7 films that contain germanium with their electron affinity, ionisation energy and band gap, calculated with LAK in VASP 6.6.1. Geometries come from a relaxation with LDA.

```
crystal,crystal structure,film,electron affinity (eV),ionisation energy (eV),band gap (eV)
Cs2GeCl6(111),Fm-3m,22.8 Å,4.1,6.948,2.8
Zn2Ge2BiAs3(110),–,"8 Å, Bi at the surface",4.2,4.447,0.3
Ge3Se2O4(101),–,"7 Å, Se at the surface",4.3,5.495,1.2
ZnGeAs2(110),–,"8 Å, As at the surface",4.5,5.146,0.6
Ge3S2O4(101),–,"7 Å, S at the surface",4.9,6.588,1.7
Ge2Pb5Se7(110),–,"15 Å, Ge at the surface",5.0,5.117,0.2
GeO2(101),–,"7 Å, O at the surface",6.0,7.920,1.9
```

Crystals with a higher ionisation energy mostly have a larger band gap. An exception is Ge2Pb5Se7(110): its ionisation energy is higher than that of Zn2Ge2BiAs3(110) (5.117 eV against 4.447 eV), yet its band gap is smaller (0.2 eV against 0.3 eV). Cs2GeCl6(111) tops the table in band gap with 2.8 eV, and Ge2Pb5Se7(110) comes last with 0.2 eV.